Single layers and their computed electron affinity and net spin moment per atom

The electron affinity and net spin moment per atom shown in the table for 8 single layers are not measured but computed, using PBEsol as implemented in GPAW.

| crystal | electron affinity (eV) | net moment per atom (μB) |
|---|---|---|
| AlCoP2S6 | 3.94 | 0.2 |
| NiBr2 | 5.12 | 0.7 |
| NiRuF6 | 6.80 | 0.5 |
| CuF2 | 6.83 | 0.3 |
| CrPS4 | 5.03 | 0.5 |
| MnPbI2Cl2 | 4.02 | 0.8 |
| MnBiSbTe4 | 4.13 | 0.7 |
| CrSiTe3 | 4.57 | 0.6 |

For this set of crystals, the net spin moment per atom and the electron affinity vary largely independently of one another. The electron affinity ranges from 3.94 eV for AlCoP2S6 up to 6.83 eV for CuF2, so these two crystals mark the smallest and the largest electron affinity in the table.